# Notes on crystals that contain molybdenum: elastic constant C44, formation energy and Poisson's ratio

Calculations with PET-OMAD-S in UPET give the elastic constant C44, formation energy and Poisson's ratio of 15 crystals that contain molybdenum. The table collects the results.

```
crystal    structure  C44 (GPa)  formation energy (eV/atom)  Poisson's ratio
ZrNb2MoN4      P-6m2      156.6                       −1.23            0.279
V3MoN4         P-6m2      229.8                       −1.23            0.207
ZrMoN2        P4/mmm       83.0                       −1.10            0.308
TaMo3N4        P-3m1      224.9                       −0.74            0.254
TiMoCN          P3m1      124.5                       −0.65            0.268
NbMoSi         P-62m      119.4                       −0.60            0.277
MoSi2         I4/mmm      159.9                       −0.60            0.187
ZrTa2MoC2       P3m1       47.6                       −0.53            0.334
HfVMoC2          R3m       76.0                       −0.50            0.298
GaMo6P          Pm-3      104.9                       −0.24            0.280
Mo2SiC         P-6m2      211.5                       −0.24            0.263
WMo2          I4/mmm       91.6                        0.00            0.332
W4Mo3         I4/mmm      102.9                        0.00            0.328
MoSiC2        P6_3mc       49.4                        0.27            0.340
Nb3WMo3          R3m       22.5                        0.33            0.425
```

The elastic constant C44 and the Poisson's ratio tend to move in opposite directions. Where the elastic constant C44 is higher, the Poisson's ratio is mostly lower. Not every pair follows this. TaMo3N4 has an elastic constant C44 of 224.9 GPa, and MoSi2 one of 159.9 GPa. The Poisson's ratio of TaMo3N4 is higher, however, at 0.254 compared with 0.187. Another exception appears when WMo2 is compared with HfVMoC2. WMo2 has a higher elastic constant C44 (91.6 GPa against 76.0 GPa). Its Poisson's ratio is still higher (0.332 against 0.298). Of the crystals listed, 5 contain nitrogen. Their mean elastic constant C44 is 163.8 GPa. The mean for the remainder is 98.6 GPa.